Computed Fermi velocity and mean nearest-neighbour distance for crystals of space group Pmm2

Calculated values of the Fermi velocity and mean nearest-neighbour distance are reported here for 10 crystals of space group Pmm2. All calculations used PBE as implemented in CP2K 2026.2.

| crystal | mean Fermi velocity (×10⁵ m/s) | mean nearest-neighbour distance (Å) |
|---|---|---|
| GaInAsN | 5.17 | 2.22 |
| ZrWC2 | 2.95 | 2.22 |
| NbGeSnC | 4.10 | 2.27 |
| KTiSeO | 1.67 | 2.28 |
| CoNiSiGe | 3.11 | 2.38 |
| AlBiAsP | 5.35 | 2.53 |
| ZnPbSbP | 4.12 | 2.57 |
| TiVGe2 | 3.81 | 2.67 |
| AgIrWMo | 3.83 | 2.77 |
| ZrTiTaV | 2.92 | 2.80 |

No clear relation between mean nearest-neighbour distance and Fermi velocity is evident in this table. A mean Fermi velocity of 2.80 ×10⁵ m/s is found for the 3 entries that contain titanium, as against 4.09 ×10⁵ m/s for the others.